### Crystals that contain bromine: elastic constant C12, elastic constant C44 and Debye temperature

The values of elastic constant C12, elastic constant C44 and Debye temperature shown here for 9 crystals that contain bromine were obtained from calculations with PET-OMat-S, run in UPET 0.3.1.

```
crystal                     C12 (GPa)  C44 (GPa)  elastic Debye temperature (K)
Ni2PBr (P-4m2)                  24.56        6.1                          206.0
Ni2BiBr (P-4m2)                 26.83        6.6                          142.5
RbCdBr3 (cubic perovskite)      15.31        8.0                          159.6
NaBr (rock salt)                11.40       10.2                          212.0
Ni2SbBr (P-4m2)                 21.68       10.2                          176.2
Cs2AlAgBr6 (Fm-3m)              20.28       10.2                          120.2
Li4BrCl3 (R-3m)                 17.62       17.1                          347.2
Ca3AsBr3 (Pm-3m)                11.79       18.2                          277.4
Li3BrCl2 (I4/mmm)                9.83       22.5                          331.2
```

Of all the entries, Ni2BiBr reaches the highest elastic constant C12 and Li3BrCl2 the lowest, with 26.83 GPa and 9.83 GPa respectively. Crystals with a higher elastic constant C12 tend to have a lower elastic constant C44, though not in every case.

The tendency does not hold for Ni2SbBr and RbCdBr3. Although the elastic constant C12 of Ni2SbBr is higher (21.68 GPa compared with 15.31 GPa), its elastic constant C44 of 10.2 GPa is higher than the 8.0 GPa of RbCdBr3. Separating the table into crystals that contain nickel and those that do not gives mean elastic constants C12 of 24.36 GPa for the 3 in the first group and 14.37 GPa for the rest.